For 17 films with (11-20) faces, the surface energy and density of states near the Fermi level were calculated with PBEsol. The calculations were run in GPAW, and the results are collected in the table.

```json
[
  {"crystal": "Ti(11-20)", "crystal structure": "P6/mmm", "film": "4.5 Å", "surface energy (J/m²)": 2.13, "DOS within 0.2 eV of the Fermi level (states/eV per atom)": 2.24},
  {"crystal": "NiPt(11-20)", "crystal structure": "R-3m", "film": "9.4 Å", "surface energy (J/m²)": 2.37, "DOS within 0.2 eV of the Fermi level (states/eV per atom)": 1.58},
  {"crystal": "FeCo(11-20)", "crystal structure": "WC type", "film": "6.1 Å", "surface energy (J/m²)": 2.65, "DOS within 0.2 eV of the Fermi level (states/eV per atom)": 1.08},
  {"crystal": "FePt(11-20)", "crystal structure": "R-3m", "film": "6.7 Å", "surface energy (J/m²)": 2.33, "DOS within 0.2 eV of the Fermi level (states/eV per atom)": 1.01},
  {"crystal": "Al2GaCo2(11-20)", "crystal structure": "P3m1", "film": "6.0 Å", "surface energy (J/m²)": 1.91, "DOS within 0.2 eV of the Fermi level (states/eV per atom)": 0.95},
  {"crystal": "TiTaSi2(11-20)", "crystal structure": "R-3m", "film": "5.4 Å", "surface energy (J/m²)": 2.12, "DOS within 0.2 eV of the Fermi level (states/eV per atom)": 0.89},
  {"crystal": "NbVC(11-20)", "crystal structure": "P3m1", "film": "7.5 Å", "surface energy (J/m²)": 3.40, "DOS within 0.2 eV of the Fermi level (states/eV per atom)": 0.77},
  {"crystal": "AlNi(11-20)", "crystal structure": "R-3m", "film": "6.8 Å", "surface energy (J/m²)": 1.95, "DOS within 0.2 eV of the Fermi level (states/eV per atom)": 0.67},
  {"crystal": "HfMoN2(11-20)", "crystal structure": "P-6m2", "film": "8.9 Å", "surface energy (J/m²)": 1.70, "DOS within 0.2 eV of the Fermi level (states/eV per atom)": 0.62},
  {"crystal": "InNi2AuBi(11-20)", "crystal structure": "P3m1", "film": "6.5 Å", "surface energy (J/m²)": 1.06, "DOS within 0.2 eV of the Fermi level (states/eV per atom)": 0.61},
  {"crystal": "CuSn(11-20)", "crystal structure": "NiAs type", "film": "4.1 Å", "surface energy (J/m²)": 0.96, "DOS within 0.2 eV of the Fermi level (states/eV per atom)": 0.53},
  {"crystal": "NbC(11-20)", "crystal structure": "P6_3/mmc", "film": "4.7 Å", "surface energy (J/m²)": 3.46, "DOS within 0.2 eV of the Fermi level (states/eV per atom)": 0.51},
  {"crystal": "Zr2CS(11-20)", "crystal structure": "P6_3/mmc", "film": "8.5 Å", "surface energy (J/m²)": 2.48, "DOS within 0.2 eV of the Fermi level (states/eV per atom)": 0.47},
  {"crystal": "Zr2SeC(11-20)", "crystal structure": "R-3m", "film": "5.2 Å", "surface energy (J/m²)": 2.03, "DOS within 0.2 eV of the Fermi level (states/eV per atom)": 0.45},
  {"crystal": "VReB4(11-20)", "crystal structure": "P-6m2", "film": "8.6 Å", "surface energy (J/m²)": 3.67, "DOS within 0.2 eV of the Fermi level (states/eV per atom)": 0.45},
  {"crystal": "MoC(11-20)", "crystal structure": "WC type", "film": "10.1 Å", "surface energy (J/m²)": 3.76, "DOS within 0.2 eV of the Fermi level (states/eV per atom)": 0.44},
  {"crystal": "Ge3C(11-20)", "crystal structure": "P-6m2", "film": "9.0 Å", "surface energy (J/m²)": -0.03, "DOS within 0.2 eV of the Fermi level (states/eV per atom)": 0.14}
]
```

- Among the listed crystals, the surface energy is highest for MoC(11-20), at 3.76 J/m², and lowest for Ge3C(11-20), at -0.03 J/m².
- When the surface energy and the density of states near the Fermi level are compared across the table, no consistent relation is found.
- Ti(11-20) and TiTaSi2(11-20) are almost alike in surface energy (2.13 J/m², 2.12 J/m²) but clearly apart in density of states near the Fermi level (2.24 states/eV per atom, 0.89 states/eV per atom).